This entry recorded the maximum atomic spin moment and distance to the site's neighbours of 12 point defects in crystals that contain nitrogen. All values were calculated at the PBEsol level with VASP 6.6.1.

```
crystal	crystal structure	defect	max. spin moment of an atom (μB)	mean distance to neighbours (Å)
MgSiN2	R3m	12.5% C	0.346	1.72
AlB5N6	R3	Si-doped, cell of 48 atoms	0.230	1.84
Al3Ga2InN6	P3m1	Fe-doped, cell of 36 atoms	3.736	1.97
ScAl2N3	Cm	5.56% C	0.278	2.03
Fe2N	P-31m	16.7% Al	1.217	2.05
Ge2SiN4	Cc	In-doped, cell of 28 atoms	0.116	2.06
Li4NCl	C2/m	Mn-doped, −1.5% biaxial strain in the (10-10) plane, cell of 24 atoms	3.253	2.15
ZrTi2N3	Immm	10% Mn	3.584	2.20
NbMoN2	P-3m1	Mn-doped, cell of 32 atoms	3.631	2.21
Si2N2O	Cmc2_1	As-doped, cell of 30 atoms	0.366	2.29
ScAl2GaN4	P-42m	Pb-doped, cell of 32 atoms	0.129	2.30
YScAl4N6	Cm	Ge-doped, cell of 36 atoms	0.272	2.39
```

The largest maximum atomic spin moment was calculated for Fe-doped Al3Ga2InN6, at 3.736 μB, and the smallest maximum atomic spin moment for In-doped Ge2SiN4, at 0.116 μB. Between the maximum atomic spin moment and the distance to the site's neighbours, the table revealed no consistent tendency. Taken separately, the 3 crystals that contain scandium averaged 0.226 μB in maximum atomic spin moment, while the others averaged 1.831 μB.